Listed are 13 crystals of space group Cm with their band gap, effective electron mass and formation energy, as calculated with PBEsol in Quantum ESPRESSO. The column for mean atomic mass reflects the formula alone, not the calculations.

```
crystal      band gap (eV)  mean atomic mass (u)  electron mass (mₑ)  formation energy (eV/atom)
CsRbK2Se6              0.7                    77               0.512                     -0.8014
Ga7SbAs2P4             0.7                    63               0.066                     -0.3154
Cd5PbSe3S3             0.7                    92               0.189                     -0.5276
Cd3PbTe2Se2            0.8                   120               0.218                     -0.3768
ZnSiO3                 1.1                    28               0.311                     -2.0658
YGa2N3                 1.2                    45               0.169                     -0.8110
Sc2AlN3                1.3                    26               0.573                     -1.6786
Sc2AlBiO6              1.8                    42               1.069                     -2.7566
ScGaB2N4               2.0                    24               0.796                     -0.7642
Li7AgO4                2.1                    18               0.638                     -1.5691
MgVAsO6                2.2                    27               2.966                     -1.9983
Sc2InBiO6              2.4                    51               1.461                     -2.4526
YScAl4N6               2.6                    27               0.762                     -1.5588
```

Crystals with a larger band gap generally have a larger effective electron mass. YGa2N3 departs from this: its band gap is larger than that of CsRbK2Se6 (1.2 eV against 0.7 eV), yet its effective electron mass is smaller (0.169 mₑ against 0.512 mₑ). The 3 crystals that contain selenium have a mean band gap of 0.7 eV, the others one of 1.7 eV.

PBEsol usually gives band gaps smaller than those measured.